# Effective electron mass, Young's modulus and density for a set of crystals of space group Imma

The effective electron mass, Young's modulus and density given here for 10 crystals of space group Imma came from PBEsol calculations run in the unnamed code.

```
crystal,electron mass (mₑ),Young's modulus (GPa),density (g/cm³)
Ge2SnN4,0.2,338.89,6.9
ScInN2,0.1,289.58,6.6
Y2Cu2SeSO2,0.3,110.51,6.1
ZnAlInO4,0.3,203.24,5.8
YAlO3,0.8,264.94,5.4
MgCoGeO4,0.5,192.95,5.1
ScZnAlO4,0.4,221.32,4.5
LiPTeO6,0.6,265.31,4.2
MgZnSiS4,0.5,73.18,3.1
Ca3SiSe,0.5,34.86,2.5
```

- Ge2SnN4 came out with the highest density (6.9 g/cm³), while Ca3SiSe had the lowest (2.5 g/cm³).
- A higher density tended to go with a smaller effective electron mass in this table.
- YAlO3 and MgZnSiS4 did not fit this. The density of YAlO3 was higher (5.4 g/cm³ against 3.1 g/cm³), but its effective electron mass, 0.8 mₑ, was larger than the 0.5 mₑ of MgZnSiS4.